Computed lattice parameter c and mean nearest-neighbour distance for crystals of space group P4/mbm that contain silicon

The table lists the lattice parameter c and mean nearest-neighbour distance of 17 crystals of space group P4/mbm that contain silicon, all calculated with PBEsol in the unnamed code.

```
crystal   c (Å)  mean nearest-neighbour distance (Å)
Th3Si2     4.11                                2.836
Hf3Si2     3.61                                2.607
Zr2TiSi2   3.71                                2.579
Zr2NbSi2   3.70                                2.578
Zr2TaSi2   3.70                                2.576
Hf2TaSi2   3.66                                2.558
Zr2WSi2    3.75                                2.549
Sc2AlSi2   3.96                                2.534
TiNb2Si2   3.47                                2.505
TiTa2Si2   3.48                                2.498
Ti2TaSi2   3.36                                2.491
Ti2WSi2    3.42                                2.458
Ti2IrSi2   3.87                                2.452
Ti2VSi2    3.43                                2.445
Ti2RuSi2   3.78                                2.444
Ti2PdSi2   3.75                                2.441
Ti2PtSi2   3.79                                2.441
```

Across the table, the lattice parameter c and the mean nearest-neighbour distance appear unrelated. The mean nearest-neighbour distance shows no steady trend as one element descends its group: Ti2TaSi2 2.491 Å, Zr2TaSi2 2.576 Å, Hf2TaSi2 2.558 Å.